Calculated band gap and bulk modulus of crystals of space group I4/mcm

For 6 crystals of space group I4/mcm, the band gap and bulk modulus were calculated with PBEsol using CP2K, and the results are given below.

<table>
<tr><th>crystal</th><th>band gap (eV)</th><th>bulk modulus (GPa)</th></tr>
<tr><td>KHBr2</td><td>4.4</td><td>13.3</td></tr>
<tr><td>KHCl2</td><td>5.4</td><td>15.7</td></tr>
<tr><td>KPb2Br5</td><td>2.8</td><td>18.8</td></tr>
<tr><td>RuSn2</td><td>0.0</td><td>122.7</td></tr>
<tr><td>PbB2C2</td><td>0.0</td><td>123.2</td></tr>
<tr><td>RuGe2</td><td>0.0</td><td>160.2</td></tr>
</table>

- The 3 crystals that contain potassium have a mean band gap of 4.2 eV, the others a mean of 0.0 eV.
- Most crystals with a higher bulk modulus show a smaller band gap, although the pattern is not strict.
- KHCl2 has a higher bulk modulus than KHBr2 (15.7 GPa against 13.3 GPa), yet its band gap is larger: 5.4 eV against 4.4 eV.

With PBEsol, calculated band gaps usually come out smaller than measured values.